Change in volume per atom and distance to the site's neighbours across point defects in crystals that contain nitrogen

For 10 point defects in crystals that contain nitrogen, we calculated the change in volume per atom and distance to the site's neighbours. The calculations used r2SCAN and were carried out in VASP.

<table>
<tr><th>crystal</th><th>crystal structure</th><th>defect</th><th>change in volume (%)</th><th>mean distance to neighbours (Å)</th></tr>
<tr><td>Al3Ga2In3N8</td><td>Pm</td><td>12.5% C</td><td>2.0</td><td>2.0534</td></tr>
<tr><td>AcN</td><td>wurtzite</td><td>16.7% Si</td><td>8.3</td><td>3.0076</td></tr>
<tr><td>ZrN</td><td>NiAs type</td><td>Nb-doped, cell of 36 atoms</td><td>−0.7</td><td>2.2562</td></tr>
<tr><td>TaNbN2</td><td>P3m1</td><td>16.7% Mo</td><td>−0.4</td><td>2.1799</td></tr>
<tr><td>HfTi4N5</td><td>R-3m</td><td>20% O</td><td>0.3</td><td>2.2537</td></tr>
<tr><td>GaN</td><td>zinc blende</td><td>Te-doped, cell of 32 atoms</td><td>3.8</td><td>2.2478</td></tr>
<tr><td>InAlN2</td><td>R3m</td><td>Zn-doped, cell of 28 atoms</td><td>−2.3</td><td>2.0139</td></tr>
<tr><td>YSc2N3</td><td>P4/mmm</td><td>8.33% Se</td><td>5.5</td><td>2.4339</td></tr>
<tr><td>Si3Ge2SnN8</td><td>Pm</td><td>In-doped, cell of 28 atoms</td><td>3.2</td><td>2.0465</td></tr>
<tr><td>Ge2SiN4</td><td>P2_1/m</td><td>B-doped, cell of 28 atoms</td><td>−3.7</td><td>1.6164</td></tr>
</table>

At the top of the change in volume per atom scale sits AcN with 16.7% Si, with 8.3 %. At the bottom sits B-doped Ge2SiN4, with −3.7 %. In most cases, the crystals with the larger distance to the site's neighbours also show the larger change in volume per atom. Nb-doped ZrN and In-doped Si3Ge2SnN8 break the pattern. The distance to the site's neighbours of Nb-doped ZrN, 2.2562 Å, is larger than the 2.0465 Å of In-doped Si3Ge2SnN8. Even so, its change in volume per atom is smaller: −0.7 % against 3.2 %. The distance to the site's neighbours of Zn-doped InAlN2 is 2.0139 Å, and that of In-doped Si3Ge2SnN8 is 2.0465 Å. These are nearly the same. The change in volume per atom, −2.3 % against 3.2 %, is clearly not.